Energy above the bulk, layer spacing and mean nearest-neighbour distance calculated for sheets that contain phosphorus

Listed below are the energy above the bulk, layer spacing and mean nearest-neighbour distance of 11 sheets that contain phosphorus. The values were calculated with UPET at the PET-MAD-S 1.6+D3(BJ) level.

| crystal | form | energy above the bulk (J/m²) | layer spacing (Å) | mean nearest-neighbour distance (Å) |
|---|---|---|---|---|
| AgBiPCl | 3 layers | 0.939 | 7.14 | 2.6731 |
| SiP2 | 2 layers | 0.343 | 7.13 | 2.2467 |
| Zn2PBr | 3 layers | 0.322 | 6.83 | 2.3530 |
| ScAgP2S6 | 2 layers | 0.332 | 6.45 | 2.1567 |
| Li2Mo6P3Cl3 | 2 layers | 0.443 | 7.15 | 2.5157 |
| B4PN3 | 2 layers | 0.349 | 3.73 | 1.5097 |
| AgBiP2Se6 | 4 layers | 0.322 | 6.69 | 2.3328 |
| Cd2SbPS6 | 2 layers | 0.309 | 6.61 | 2.2905 |
| Ti2AsPCl2 | 2 layers | 0.481 | 5.93 | 2.4419 |
| As5P | 2 layers | 0.510 | 5.55 | 2.3999 |
| MoPBr | 3 layers | 0.591 | 6.36 | 2.4806 |

The upper end of the energy above the bulk range is occupied by AgBiPCl (0.939 J/m²) and the lower end by Cd2SbPS6 (0.309 J/m²). As a general tendency, crystals whose energy above the bulk is higher also have a larger mean nearest-neighbour distance.

An exception is provided by B4PN3 and Zn2PBr: B4PN3 has the higher energy above the bulk (0.349 J/m² against 0.322 J/m²), yet its mean nearest-neighbour distance is smaller (1.5097 Å against 2.3530 Å). Another deviation is observed for SiP2 relative to AgBiP2Se6. The energy above the bulk of SiP2 is higher, at 0.343 J/m² compared with 0.322 J/m², whereas its mean nearest-neighbour distance is smaller, at 2.2467 Å compared with 2.3328 Å.